**Crystals that contain nitrogen: band gaps**

The table lists the band gaps of 13 crystals that contain nitrogen, as calculated with revPBE in SIESTA. The calculations were done on structures that had previously been relaxed with PBEsol. Unlike the other columns, the mean atomic mass follows directly from the formula.

| crystal | band gap (eV) | mean atomic mass (u) |
|---|---|---|
| HfTiN (Cmmm) | 0.0 | 80.12 |
| HfTiCN (R3m) | 0.0 | 63.09 |
| TaNbVN3 (P3m1) | 0.0 | 61.14 |
| TaNb7N8 (Fmm2) | 0.0 | 58.96 |
| AlIn2N3 (Cm) | 0.7 | 49.77 |
| TiPdN2 (P6_3/mmc) | 0.0 | 45.58 |
| YSc3InN5 (Cmcm) | 0.4 | 40.86 |
| Ti3NbCN3 (R3m) | 0.0 | 36.32 |
| AlGa2N3 (Cm) | 2.7 | 34.74 |
| Zr3Si3N8 (R3) | 2.5 | 33.57 |
| ScAl4InN6 (Cm) | 3.1 | 29.31 |
| ZrSi2N4 (P2_1/m) | 1.9 | 29.06 |
| Al7InN8 (P3m1) | 1.6 | 25.98 |

- Among the listed crystals, 4 contain aluminium. Their mean band gap is 2.0 eV, against 0.5 eV for the others.
- Crystals with a higher mean atomic mass tend to have a smaller band gap.
- An exception is found for AlIn2N3 and Ti3NbCN3: the mean atomic mass of AlIn2N3 is higher (49.77 u against 36.32 u), yet its band gap is larger (0.7 eV against 0.0 eV).